# A survey of maximum lasting d-shell moment, quasiparticle mass enhancement and maximum instantaneous d-shell moment in crystals that contain nickel

The table below lists the calculated maximum lasting d-shell moment, quasiparticle mass enhancement and maximum instantaneous d-shell moment of 10 crystals that contain nickel, obtained with PBEsol+DMFT in w2dynamics. The crystal structures had been relaxed beforehand with r2SCAN. The calculations assume a paramagnet at 600 K. The mean atomic mass is included for reference. It follows from the formula and is not an outcome of the calculations.

| crystal | structure | max. lasting moment of a d shell (μB) | mass enhancement | mean atomic mass (u) | max. instantaneous moment of a d shell (μB) |
|---|---|---|---|---|---|
| ScNiO3 | R-3c | 0.636 | 2.712 | 30.33 | 1.37 |
| Co3Ni3Ru | R3m | 0.958 | 2.230 | 64.85 | 1.69 |
| AlNi4 | I4/m | 0.153 | 1.696 | 52.35 | 1.00 |
| VCrNi8 | P4/m | 1.000 | 1.662 | 57.25 | 2.35 |
| TiAl3Ni2 | P-3m1 | 0.151 | 1.189 | 41.03 | 1.65 |
| NiWS4 | P2/c | 0.144 | 1.141 | 61.80 | 0.99 |
| Nb2Al3Ni | P6_3/mmc | 0.084 | 1.140 | 54.24 | 1.74 |
| InNiSn | I4/mmm | 0.042 | 1.134 | 97.41 | 0.94 |
| NiSiGe | P4/nmm | 0.025 | 1.078 | 53.14 | 0.98 |
| Zr6In2Ni | P-62m | 0.042 | 1.012 | 92.85 | 1.07 |

- The maximum lasting d-shell moment spans from 0.025 μB for NiSiGe up to 1.000 μB for VCrNi8.
- Broadly, crystals with a larger quasiparticle mass enhancement also tend to have a larger maximum lasting d-shell moment.
- ScNiO3 does not fit this tendency: its quasiparticle mass enhancement is larger than that of VCrNi8 (2.712 against 1.662), yet its maximum lasting d-shell moment is smaller (0.636 μB against 1.000 μB).